The table below lists the heat capacity at 300 K, maximum zone-centre phonon frequency without LO shift and shear modulus of 7 crystals that contain antimony, calculated with PET-OMAD-S in UPET 0.3.1.

```
crystal	isobaric heat capacity at 300 K (J/(K·mol of atoms))	max. phonon at Γ, no LO shift (cm⁻¹)	shear modulus (GPa)
AlGa2Sb3 (I-4m2)	23.57	325	27
Ga3InSb4 (P-4m2)	24.03	212	24
Ba2SbCl (R-3m)	25.56	120	13
Al4SbAs2P (P-42m)	22.05	383	35
Nb3Sb (Pm-3n)	23.99	233	83
In3SbP2 (I-4m2)	23.30	298	23
KSbO3 (R-3)	20.05	618	32
```

As a rule, though not without exceptions, crystals whose heat capacity at 300 K is higher have a lower maximum zone-centre phonon frequency without LO shift. An exception is AlGa2Sb3: its heat capacity at 300 K (23.57 J/(K·mol of atoms)) is higher than that of In3SbP2 (23.30 J/(K·mol of atoms)), yet its maximum zone-centre phonon frequency without LO shift (325 cm⁻¹) is higher than that of In3SbP2 (298 cm⁻¹). Of all entries, KSbO3 shows the highest maximum zone-centre phonon frequency without LO shift, 618 cm⁻¹, and Ba2SbCl the lowest, 120 cm⁻¹.